## Distance to the site's neighbours and change in volume per atom in a set of point defects in crystals that contain cadmium

Using VASP 6.6.1 with r2SCAN, we calculated the distance to the site's neighbours and change in volume per atom for 9 point defects in crystals that contain cadmium. The table shows what came out.

| crystal | crystal structure | defect | mean distance to neighbours (Å) | change in volume (%) |
|---|---|---|---|---|
| MgZn2CdS4 | P3m1 | 6.25% P | 2.433 | −0.1 |
| Cd5HgTe3S3 | P3m1 | As-doped, cell of 36 atoms | 2.577 | −1.5 |
| CdAs2 | I4_122 | Sb-doped, cell of 24 atoms | 2.744 | 1.5 |
| Cd2SnSe2S | P3m1 | 12.5% Ga | 2.804 | −0.8 |
| HgCdSe2 | Pmn2_1 | 6.25% Bi | 2.811 | 1.5 |
| CdAg | CsCl type | 6.25% Li | 2.888 | −0.5 |
| Cd5Te2SeS2 | R3m | Br-doped, cell of 30 atoms | 2.925 | 0.6 |
| Cd2Sn2Sb3P | C2 | 25% Bi | 3.006 | 1.9 |
| CdHg2Te2Se | P3m1 | Br-doped, cell of 24 atoms | 3.066 | 2.9 |

The largest change in volume per atom belongs to Br-doped CdHg2Te2Se (2.9 %). The smallest change in volume per atom belongs to As-doped Cd5HgTe3S3 (−1.5 %). On the whole, the change in volume per atom goes up with the distance to the site's neighbours: where the distance to the site's neighbours is larger, the change in volume per atom tends to be larger too.

CdAg with 6.25% Li and Sb-doped CdAs2 go against this. Although CdAg with 6.25% Li has the larger distance to the site's neighbours of the two, 2.888 Å against 2.744 Å, its change in volume per atom is smaller, −0.5 % against 1.5 %. Likewise, Cd2SnSe2S with 12.5% Ga has a larger distance to the site's neighbours than MgZn2CdS4 with 6.25% P (2.804 Å and 2.433 Å, respectively), while its change in volume per atom is smaller (−0.8 % against −0.1 %).